# Calculated maximum zone-centre phonon frequency without LO shift and elastic constant C11 of crystals of space group P4/mmm that contain nickel

Take 9 crystals of space group P4/mmm that contain nickel. Their maximum zone-centre phonon frequency without LO shift and elastic constant C11, as listed below, were obtained from MEAM calculations in LAMMPS.

| crystal | max. phonon at Γ, no LO shift (cm⁻¹) | C11 (GPa) |
|---|---|---|
| MnFe2Ni3 | 267 | 315.88 |
| MnFe2Ni9 | 308 | 266.84 |
| Mn2FeNi9 | 314 | 250.02 |
| Mn6FeNi7 | 304 | 70.15 |
| FeCo6Ni7 | 300 | 101.91 |
| CoNi | 308 | 342.40 |
| CrFe2CoNi8 | 300 | 266.22 |
| Mn3Co2Ni | 281 | 137.70 |
| FeCoNi6 | 309 | 271.49 |

Sorting by elastic constant C11 does not sort the maximum zone-centre phonon frequency without LO shift. The two look unrelated in this set of crystals.